The values in the table were obtained from PBEsol calculations in GPAW 26.7.0 and cover the formation energy and mean nearest-neighbour distance of 19 crystals of four elements. The column for mean atomic mass was filled in from the formulas, not from the calculations.

\begin{tabular}{lrrrr}
\hline
crystal & structure & formation energy (eV/atom) & mean nearest-neighbour distance (Å) & mean atomic mass (u) \\
\hline
Cu4SiGeSb4 & Amm2 & 0.279 & 2.426 & 84.2 \\
Si5GeSnC5 & Pm & 0.246 & 1.959 & 32.7 \\
ZrNbMo2Si4 & Pmmm & -0.297 & 2.567 & 61.0 \\
TiSn3Te4S4 & C2/m & -0.436 & 2.626 & 86.9 \\
KNa4AuSb2 & R-3m & -0.437 & 3.016 & 71.4 \\
LiGaAuPt & F-43m & -0.470 & 2.694 & 117.2 \\
Co2NiRuSi8 & I4/mmm & -0.490 & 2.323 & 41.9 \\
NiPtSiGe & P2\_1/m & -0.561 & 2.340 & 88.6 \\
Ga2Cu2SeS3 & Pc & -0.572 & 2.298 & 55.2 \\
Zr2TaSiC2 & P3m1 & -0.838 & 2.331 & 69.3 \\
Cs4Au4I3Br9 & Amm2 & -1.003 & 2.803 & 121.0 \\
Ba2CaWSe6 & I4/m & -1.198 & 2.679 & 97.2 \\
TiNbCN & R3m & -1.210 & 2.147 & 41.7 \\
Cs2NaGaCl6 & R-3m & -1.722 & 2.660 & 57.1 \\
MgZnSn2O6 & R3 & -1.888 & 2.035 & 42.3 \\
Ba2TiSnO6 & P4/mmm & -2.743 & 2.164 & 53.7 \\
CaLa2CrO6 & R-3 & -2.940 & 2.039 & 46.6 \\
BaHf2PbO6 & P4/mmm & -2.964 & 2.240 & 79.8 \\
NaLaZr2O6 & P4/mmm & -3.229 & 2.203 & 44.0 \\
\hline
\end{tabular}

KNa4AuSb2 gave the largest mean nearest-neighbour distance of all the crystals listed (3.016 Å), and Si5GeSnC5 gave the smallest mean nearest-neighbour distance (1.959 Å). On the whole, the mean atomic mass was higher where the mean nearest-neighbour distance was larger, although the tendency was not strict. Against this tendency, KNa4AuSb2 had a larger mean nearest-neighbour distance than NiPtSiGe (3.016 Å against 2.340 Å) but a mean atomic mass that was lower (71.4 u against 88.6 u). With a mean nearest-neighbour distance of 2.679 Å for Ba2CaWSe6 and 2.660 Å for Cs2NaGaCl6, the two crystals were close in mean nearest-neighbour distance, yet their mean atomic mass came out clearly apart, at 97.2 u and 57.1 u.